**Computed change in volume per atom and distance to the site's neighbours for mercury-doped crystals**

The values in this table come from r2SCAN calculations in GPAW and cover the change in volume per atom and distance to the site's neighbours of 15 mercury-doped crystals.

| crystal | crystal structure | defect | change in volume (%) | mean distance to neighbours (Å) |
|---|---|---|---|---|
| Li2Ga | Cmcm | Hg-doped, cell of 36 atoms | 1.1 | 2.935 |
| Al | fcc | Hg-doped, cell of 27 atoms | 1.8 | 2.881 |
| Ti2NbAl9 | C2/m | Hg-doped, cell of 24 atoms | 2.0 | 2.878 |
| Cd2TeSe | R3m | Hg-doped, cell of 28 atoms | 0.2 | 2.776 |
| Al2GaSb3 | P3m1 | Hg-doped, cell of 24 atoms | 1.1 | 2.775 |
| Ga3SbAsP | P3m1 | Hg-doped, cell of 24 atoms | 1.1 | 2.673 |
| Ga2CdSe4 | I-4 | Hg-doped, cell of 35 atoms | 0.4 | 2.660 |
| MgGa2SnAs4 | I-42m | Hg-doped, cell of 40 atoms | 1.0 | 2.642 |
| InAs | zinc blende | Hg-doped, cell of 32 atoms | -0.1 | 2.641 |
| AlGaInAs3 | Cm | Hg-doped, cell of 24 atoms | 1.6 | 2.621 |
| Al2GaAs3 | P3m1 | Hg-doped, cell of 24 atoms | 1.6 | 2.612 |
| AlIn4As3P2 | R3m | Hg-doped, cell of 30 atoms | -0.1 | 2.611 |
| ZnBeSi2As4 | I-4 | Hg-doped, cell of 32 atoms | 1.6 | 2.566 |
| BPS4 | I-4 | Hg-doped, cell of 30 atoms | 6.0 | 2.481 |
| BP | zinc blende | Hg-doped, cell of 54 atoms | 3.4 | 2.309 |

In this table, the distance to the site's neighbours and the change in volume per atom show no clear relation. Averaged over the 4 crystals that contain phosphorus, the distance to the site's neighbours is 2.518 Å, compared with 2.726 Å for the rest.